## Band gap on the k-point mesh and formation energy of crystals that contain oxygen

For 10 crystals that contain oxygen, the band gap on the k-point mesh and formation energy were calculated with PBE+U in VASP 6.6.1 and collected in the table below. Gaps under 0.1 eV are given as zero.

```
crystal       structure  gap on the k-point mesh (eV)  formation energy (eV/atom)
RbMnTlO4             P1                          0.53                      -1.465
VCoBiO5             P-1                          2.47                      -1.941
Ca2MnGaO5            Cc                          0.00                      -2.724
BaGd2PdO5        P4/mbm                          2.07                      -3.025
Sr3Ti4Cr2O15         C2                          0.81                      -3.146
KNa4CrO4         Pmn2_1                          0.85                      -1.671
V3O7F              Cmmm                          0.18                      -2.194
Mn2InBiO6            R3                          0.52                      -1.862
MnSe2O5            C2/c                          2.76                      -1.492
K3V2BiO8          P-3m1                          3.36                      -2.287
```

The formation energy ranged from -3.146 eV/atom for Sr3Ti4Cr2O15 to -1.465 eV/atom for RbMnTlO4. The band gap on the k-point mesh of a crystal here gave no useful indication of its formation energy.